Here are 8 crystals with the diamond structure, each with its density and lattice parameter a. None of these numbers is measured. They come from PBE+D3(BJ) calculations that I ran in VASP.

| crystal | density (g/cm³) | a (Å) |
|---|---|---|
| Si | 2.344 | 5.42 |
| Mo | 7.246 | 5.60 |
| Ge | 5.210 | 5.70 |
| Ga | 4.768 | 5.79 |
| Cl | 1.830 | 6.36 |
| Sn | 5.557 | 6.57 |
| Pb | 8.149 | 6.96 |
| Te | 4.795 | 7.07 |

Te has the largest lattice parameter a here (7.07 Å), while Si sits at the other end with 5.42 Å. In this table I find no clear connection between the lattice parameter a and the density.